Calculated formation energy, net spin moment per atom and density of states near the Fermi level of crystals that contain iron

For 12 crystals that contain iron, the formation energy, net spin moment per atom and density of states near the Fermi level were calculated with PBE. The program used was SIESTA 5.4.2. The table below shows the results. Only the mean atomic mass does not come from the calculations. It is computed from the formula.

| crystal | mean atomic mass (u) | formation energy (eV/atom) | net moment per atom (μB) | DOS within 0.2 eV of the Fermi level (states/eV per atom) |
|---|---|---|---|---|
| Fe4Ni (R-3m) | 56.41 | 0.0781 | 2.233 | 0.968 |
| FeO (rock salt) | 35.92 | -1.0033 | 2.000 | 0.666 |
| MnFe3Ni4 (I4/mmm) | 57.16 | -0.0532 | 1.725 | 0.860 |
| KScFe2O4 (P4/mmm) | 32.47 | -1.9145 | 0.786 | 0.345 |
| Fe7Co (C2/m) | 56.23 | -0.0248 | 2.346 | 0.711 |
| FeNiPtMo (P4mm) | 101.39 | -0.1237 | 0.859 | 0.829 |
| Ba2NbFeO6 (Amm2) | 51.94 | -2.6128 | 0.432 | 0.215 |
| Fe3Ni2 (P4/mmm) | 56.98 | -0.0471 | 1.838 | 0.668 |
| MnFeNi6 (P4/mmm) | 57.87 | -0.1219 | 1.250 | 0.688 |
| GaFe3Mo3Ge (Pm) | 74.72 | 0.0378 | 0.808 | 0.646 |
| Fe7Ni (C2/m) | 56.20 | -0.0162 | 2.309 | 0.734 |
| NaScFe2O4 (P4/mmm) | 30.45 | -1.8930 | 0.770 | 0.447 |

The largest net spin moment per atom in the table belongs to Fe7Co (2.346 μB), and the smallest to Ba2NbFeO6 (0.432 μB). As a rule of thumb for this table, the larger the net spin moment per atom, the higher the density of states near the Fermi level. Not every pair of crystals follows it. Compare FeO and FeNiPtMo. FeO has the larger net spin moment per atom, 2.000 μB against 0.859 μB. Its density of states near the Fermi level, however, is lower: 0.666 states/eV per atom against 0.829 states/eV per atom. Likewise, Fe7Co does not follow the tendency when set against MnFe3Ni4. With 2.346 μB, Fe7Co has the larger net spin moment per atom, while MnFe3Ni4 has 1.725 μB. The density of states near the Fermi level of Fe7Co, however, is lower: 0.711 states/eV per atom, where MnFe3Ni4 has 0.860 states/eV per atom. For the 4 crystals that contain oxygen, the mean net spin moment per atom is 0.997 μB, compared with 1.671 μB for the others.